### Computed distance to the site's neighbours and change in volume per atom of selected point defects in crystals that contain germanium

The following values of the distance to the site's neighbours and change in volume per atom refer to 17 point defects in crystals that contain germanium and were obtained from r2SCAN calculations performed with VASP.

```json
[
  {"crystal": "Si3GeO8", "crystal structure": "Cmmm", "defect": "Ag-doped, cell of 24 atoms", "mean distance to neighbours (Å)": 2.0000, "change in volume (%)": 5.887},
  {"crystal": "GeSn3O8", "crystal structure": "Pmmm", "defect": "Bi-doped, cell of 24 atoms", "mean distance to neighbours (Å)": 2.1633, "change in volume (%)": 3.511},
  {"crystal": "Si7Ge", "crystal structure": "Cm", "defect": "14.3% Al", "mean distance to neighbours (Å)": 2.4491, "change in volume (%)": 3.268},
  {"crystal": "Si3Ge3C2", "crystal structure": "P3m1", "defect": "Sb-doped, cell of 32 atoms", "mean distance to neighbours (Å)": 2.4922, "change in volume (%)": 2.236},
  {"crystal": "HfGe3O8", "crystal structure": "Cmmm", "defect": "12.5% N", "mean distance to neighbours (Å)": 1.9696, "change in volume (%)": 1.689},
  {"crystal": "SiGe3", "crystal structure": "P-6m2", "defect": "4.17% In", "mean distance to neighbours (Å)": 2.5546, "change in volume (%)": 1.397},
  {"crystal": "MnGeO3", "crystal structure": "R-3", "defect": "Au-doped, cell of 40 atoms", "mean distance to neighbours (Å)": 2.3726, "change in volume (%)": 1.206},
  {"crystal": "LaCu2Ge2", "crystal structure": "I4/mmm", "defect": "25% Al", "mean distance to neighbours (Å)": 2.4779, "change in volume (%)": 0.831},
  {"crystal": "LaAuGe", "crystal structure": "P6_3mc", "defect": "12.5% Al", "mean distance to neighbours (Å)": 2.5532, "change in volume (%)": 0.148},
  {"crystal": "ZnCu2GeTe4", "crystal structure": "I-42m", "defect": "Au-doped, cell of 32 atoms", "mean distance to neighbours (Å)": 2.7042, "change in volume (%)": 0.080},
  {"crystal": "Ge3Sn", "crystal structure": "P-4m2", "defect": "4.17% Al", "mean distance to neighbours (Å)": 2.4965, "change in volume (%)": 0.026},
  {"crystal": "Si3Ge3Sn2", "crystal structure": "P3m1", "defect": "12.5% In", "mean distance to neighbours (Å)": 2.5529, "change in volume (%)": -0.358},
  {"crystal": "Ba4GeBr4", "crystal structure": "P-43m", "defect": "25% S", "mean distance to neighbours (Å)": 3.0227, "change in volume (%)": -0.728},
  {"crystal": "YRh2Ge2", "crystal structure": "I4/mmm", "defect": "25% Si", "mean distance to neighbours (Å)": 2.3878, "change in volume (%)": -1.710},
  {"crystal": "Si2Ge3Sn", "crystal structure": "Pmn2_1", "defect": "B-doped, cell of 24 atoms", "mean distance to neighbours (Å)": 2.1415, "change in volume (%)": -3.537},
  {"crystal": "Si3Ge4Sn", "crystal structure": "Cm", "defect": "C-doped, cell of 32 atoms", "mean distance to neighbours (Å)": 2.0324, "change in volume (%)": -4.190},
  {"crystal": "Si5Ge7", "crystal structure": "R3", "defect": "7.14% N", "mean distance to neighbours (Å)": 2.0808, "change in volume (%)": -4.776}
]
```

The change in volume per atom does not appear to follow the distance to the site's neighbours in any systematic way for the crystals listed here. The largest distance to the site's neighbours in the table belongs to Ba4GeBr4 with 25% S (3.0227 Å), the smallest to HfGe3O8 with 12.5% N (1.9696 Å). A mean distance to the site's neighbours of 2.1264 Å is found for the 4 entries that contain oxygen, compared with 2.4574 Å for the rest of the table.